Below are the maximum atomic spin moment and band gap for 7 crystals that contain oxygen, calculated with HSE06 as implemented in VASP. The crystal structures were relaxed beforehand with LDA. The mean atomic mass given in the table is derived from the formula alone.

```
crystal             max. spin moment of an atom (μB)  band gap (eV)  mean atomic mass (u)
NiO (zinc blende)                              1.645           0.00                  37.3
TiMnPb2O6 (P4/mmm)                             2.857           0.00                  61.3
Li2MnO3 (C2/m)                                 2.872           4.21                  19.5
HfTiMn2O6 (R3)                                 4.462           2.62                  43.2
Mn2P2O7 (C2/m)                                 4.597           4.55                  25.8
Mn2P2O7 (P2_1/c)                               4.605           4.61                  25.8
Gd2SO2 (P-3m1)                                 6.845           4.14                  75.7
```

There is a general tendency for the band gap to be larger where the maximum atomic spin moment is larger, with some exceptions. One pair that goes against the trend is Gd2SO2 and Mn2P2O7 (C2/m). The maximum atomic spin moment is 6.845 μB for Gd2SO2 and 4.597 μB for Mn2P2O7 (C2/m), while the band gap is 4.14 eV and 4.55 eV, so the band gap of Gd2SO2 is smaller despite its larger maximum atomic spin moment.